Calculations with PBE in FLEUR MaX-R8.1 give the band gaps of the 9 crystals of space group I-4m2 that contain phosphorus listed below. Before these calculations, all structures were relaxed with a different method, PBEsol. Mean atomic masses are given by the formula of each crystal and are not results of the calculations.

| crystal | mean atomic mass (u) | band gap (eV) |
|---|---|---|
| AlSb2AsP2 | 67.90 | 0.0 |
| In3AsP2 | 80.22 | 0.3 |
| Ga2InAsP2 | 65.19 | 0.8 |
| Al3Sb2P | 59.24 | 0.9 |
| GaIn2P3 | 65.38 | 0.9 |
| Ga3AsP2 | 57.67 | 1.3 |
| Al3As2P | 43.63 | 1.5 |
| Al3AsP2 | 36.30 | 1.5 |
| Al2GaP3 | 36.10 | 1.6 |

Crystals with a larger band gap mostly have a lower mean atomic mass. In3AsP2 and AlSb2AsP2 go against the tendency. With 0.3 eV against 0.0 eV, the band gap of In3AsP2 is larger, while its mean atomic mass, 80.22 u, is higher than that of AlSb2AsP2, 67.90 u. The band gap drops step by step along Al3AsP2 1.5 eV, Ga3AsP2 1.3 eV, In3AsP2 0.3 eV, where a single element moves down its group.

Compared with measured band gaps, those from PBE are usually too small.